The following 17 crystals that contain indium were calculated with PBE+D3(BJ) in VASP 6.6.1, and the table gives their mean nearest-neighbour distance, density and formation energy. The column of mean atomic mass is included for reference and is determined by composition alone.

| crystal | structure | mean nearest-neighbour distance (Å) | density (g/cm³) | mean atomic mass (u) | formation energy (eV/atom) |
|---|---|---|---|---|---|
| In4Cu3Sn | P4mm | 2.8260 | 8.243 | 96.08 | 0.1150 |
| InAgSn | half-Heusler | 2.9296 | 7.322 | 113.80 | 0.1327 |
| InBi2SbTeSe5 | Cm | 2.8148 | 6.921 | 117.70 | −0.3489 |
| InSbTe2Se | C2/m | 2.9270 | 6.535 | 114.15 | −0.2460 |
| InSbTe2Se | P2_1/m | 2.8750 | 6.493 | 114.15 | −0.2608 |
| Ga3InN4 | P3m1 | 1.9720 | 6.288 | 47.50 | −0.3644 |
| GaIn3Te4 | P3m1 | 2.7608 | 5.648 | 115.57 | −0.2618 |
| In2SbAs | R3m | 2.6963 | 5.574 | 106.58 | −0.0843 |
| In4Te2SeS | Pm | 2.6721 | 5.364 | 103.19 | −0.3714 |
| AlGa2InTe4 | P3m1 | 2.6358 | 5.248 | 98.96 | −0.2794 |
| Ga2In2TeSeS2 | P31m | 2.5422 | 4.967 | 79.97 | −0.4524 |
| Al3In3P2N4 | P3m1 | 2.1253 | 4.915 | 45.28 | −0.4080 |
| Al2GaInTeSe3 | Cm | 2.4970 | 4.619 | 75.38 | −0.5157 |
| K2InTlSe2O2 | Pmm2 | 2.4012 | 4.574 | 73.42 | −0.9095 |
| Ba2InAuCl8 | P4mm | 2.7188 | 4.153 | 72.50 | −1.6027 |
| NaInCl4 | C2/m | 2.5659 | 3.030 | 46.60 | −1.4629 |
| InB5PN5 | Cm | 1.5489 | 2.986 | 22.49 | −0.8286 |

The mean nearest-neighbour distance ranges from 1.5489 Å for InB5PN5 to 2.9296 Å for InAgSn. In general, the mean atomic mass is higher where the mean nearest-neighbour distance is larger. The relation is a tendency, not a rule.

InAgSn and InBi2SbTeSe5 do not follow this tendency. InAgSn has the larger mean nearest-neighbour distance (2.9296 Å against 2.8148 Å), but its mean atomic mass (113.80 u) is lower than that of InBi2SbTeSe5 (117.70 u). A similar mean nearest-neighbour distance does not imply a similar mean atomic mass: GaIn3Te4 and Ba2InAuCl8 have mean nearest-neighbour distances of 2.7608 Å and 2.7188 Å, but mean atomic masses of 115.57 u and 72.50 u.